### Calculated band gap, electron affinity and ionisation energy for films with (11-20) faces

For 13 films with (11-20) faces, the band gap, electron affinity and ionisation energy were calculated with PBE using GPAW 26.7.0. The values are given below. Prior to these calculations, the geometries were relaxed using another method, PBEsol.

| crystal | crystal structure | film | band gap (eV) | electron affinity (eV) | ionisation energy (eV) |
|---|---|---|---|---|---|
| AlGaSbAs(11-20) | P3m1 | 8.4 Å | 1.2 | 3.86 | 5.1 |
| NaBiSe2(11-20) | R3m | 7.4 Å | 1.5 | 3.60 | 5.1 |
| Hg2SeS(11-20) | P3m1 | 6.4 Å | 1.3 | 4.33 | 5.6 |
| Mg3P2(11-20) | P-3m1 | 6.2 Å | 0.7 | 3.92 | 4.6 |
| GaInTe2(11-20) | R-3m | 4.2 Å | 0.4 | 4.57 | 5.0 |
| BaHfS3(11-20) | P3m1 | 4.4 Å | 2.8 | 2.57 | 5.4 |
| Al2O3(11-20) | R-3c | 9.6 Å | 3.2 | 3.72 | 7.0 |
| ZnCdSe2(11-20) | R3m | 6.2 Å | 1.7 | 3.93 | 5.6 |
| LiScTe2(11-20) | R3m | 6.9 Å | 1.0 | 4.07 | 5.1 |
| Al2CO(11-20) | R3m | 8.1 Å | 0.2 | 4.67 | 4.8 |
| GaP(11-20) | wurtzite | 3.8 Å | 2.0 | 3.66 | 5.7 |
| SnPbTeSe(11-20) | R3m | 8.8 Å | 0.8 | 3.81 | 4.6 |
| MgBeO2(11-20) | P3m1 | 13.5 Å | 3.4 | 1.73 | 5.2 |

Where a crystal has a larger band gap than another, its ionisation energy is in most cases higher as well. An exception is found for MgBeO2(11-20) and GaP(11-20): MgBeO2(11-20) has the larger band gap of the two (3.4 eV against 2.0 eV), yet its ionisation energy is lower (5.2 eV against 5.7 eV).

In terms of band gap, MgBeO2(11-20) comes out on top with 3.4 eV, and Al2CO(11-20) at the bottom with 0.2 eV. The 3 crystals that contain tellurium have a mean band gap of 0.7 eV. For the remaining crystals it is 1.8 eV.